## Table of density of states near the Fermi level and formation energy for crystals of space group C2/m

We calculate the density of states near the Fermi level and formation energy of 13 crystals of space group C2/m. We use PBEsol and run the calculations in Quantum ESPRESSO 7.5. The table below shows the results. We list the mean atomic mass for comparison. It comes from the formula, not from the calculations.

| crystal | DOS within 0.2 eV of the Fermi level (states/eV per atom) | formation energy (eV/atom) | mean atomic mass (u) |
|---|---|---|---|
| InPb | 0.4 | 0.0003 | 161.0 |
| Co2NiPt | 1.0 | -0.0213 | 92.9 |
| TaW6 | 0.4 | -0.0530 | 183.4 |
| Nb2W3 | 0.5 | -0.0590 | 147.5 |
| Ti2W3 | 1.1 | -0.0617 | 129.5 |
| Al2Cu | 0.3 | -0.0710 | 39.2 |
| Zn2Ni3Sn2 | 0.5 | -0.1401 | 77.8 |
| WMoB8 | 0.1 | -0.1846 | 36.6 |
| WN | 0.2 | -0.2746 | 98.9 |
| TiTa2VC4 | 0.4 | -0.7101 | 63.6 |
| Ta2Nb2VN5 | 0.5 | -1.1656 | 66.9 |
| Li2AlNiO4 | 0.3 | -2.0715 | 20.4 |
| Sr2ScRuO6 | 0.2 | -2.5884 | 41.7 |

- At the top of the formation energy scale stands InPb, with 0.0003 eV/atom. At the bottom stands Sr2ScRuO6, with -2.5884 eV/atom.
- As a rule, a higher formation energy comes with a higher mean atomic mass. The rule is a tendency, not a law.
- An exception is Al2Cu against WN. Its formation energy is higher (-0.0710 eV/atom against -0.2746 eV/atom), yet its mean atomic mass is lower (39.2 u against 98.9 u).